Results for films with (010) faces: surface energy, minimum direct gap and electron affinity

The table below lists the surface energy, minimum direct gap and electron affinity of 12 films with (010) faces, all of which were calculated with PBE in CP2K 2026.2.

```json
[
  {"crystal": "AlGaCu2O4(010)", "crystal structure": "C2/m", "film": "7.4 Å", "surface energy (J/m²)": 1.10, "minimum direct gap (eV)": 0.719, "electron affinity (eV)": 3.9},
  {"crystal": "InSbTe3(010)", "crystal structure": "Cc", "film": "16.3 Å", "surface energy (J/m²)": 0.14, "minimum direct gap (eV)": 0.755, "electron affinity (eV)": 4.6},
  {"crystal": "YScAlInN4(010)", "crystal structure": "Cm", "film": "5.3 Å", "surface energy (J/m²)": 1.22, "minimum direct gap (eV)": 0.879, "electron affinity (eV)": 3.1},
  {"crystal": "Ga2Se3(010)", "crystal structure": "Cc", "film": "18.0 Å", "surface energy (J/m²)": 0.31, "minimum direct gap (eV)": 1.157, "electron affinity (eV)": 4.2},
  {"crystal": "BaSeS(010)", "crystal structure": "Cc", "film": "9.8 Å", "surface energy (J/m²)": 0.54, "minimum direct gap (eV)": 1.180, "electron affinity (eV)": 3.2},
  {"crystal": "Sc3AlInN5(010)", "crystal structure": "Imm2", "film": "6.8 Å", "surface energy (J/m²)": 0.98, "minimum direct gap (eV)": 1.239, "electron affinity (eV)": 2.9},
  {"crystal": "Al4SbAs3(010)", "crystal structure": "Cm", "film": "8.3 Å", "surface energy (J/m²)": 0.62, "minimum direct gap (eV)": 1.315, "electron affinity (eV)": 4.2},
  {"crystal": "Ga2S3(010)", "crystal structure": "Cc", "film": "6.6 Å", "surface energy (J/m²)": 0.36, "minimum direct gap (eV)": 1.995, "electron affinity (eV)": 4.2},
  {"crystal": "La2S2O(010)", "crystal structure": "Pnma", "film": "8.2 Å", "surface energy (J/m²)": 0.87, "minimum direct gap (eV)": 2.266, "electron affinity (eV)": 2.1},
  {"crystal": "Li3Zn2SbO6(010)", "crystal structure": "C2/m", "film": "13.7 Å", "surface energy (J/m²)": 0.93, "minimum direct gap (eV)": 2.270, "electron affinity (eV)": 3.5},
  {"crystal": "MgSiN2(010)", "crystal structure": "Pna2_1", "film": "9.7 Å", "surface energy (J/m²)": 2.00, "minimum direct gap (eV)": 3.115, "electron affinity (eV)": 2.7},
  {"crystal": "TiO2(010)", "crystal structure": "Pnma", "film": "5.6 Å", "surface energy (J/m²)": 0.21, "minimum direct gap (eV)": 3.400, "electron affinity (eV)": 4.6}
]
```

There is a general tendency for the surface energy to be lower where the electron affinity is larger, even if not every crystal follows it. Against this trend, AlGaCu2O4(010) combines a larger electron affinity than La2S2O(010) (3.9 eV versus 2.1 eV) with a surface energy that is higher (1.10 J/m² versus 0.87 J/m²). Taking the mean electron affinity separately, we obtain 2.9 eV for the 3 crystals that contain nitrogen and 3.8 eV for all others.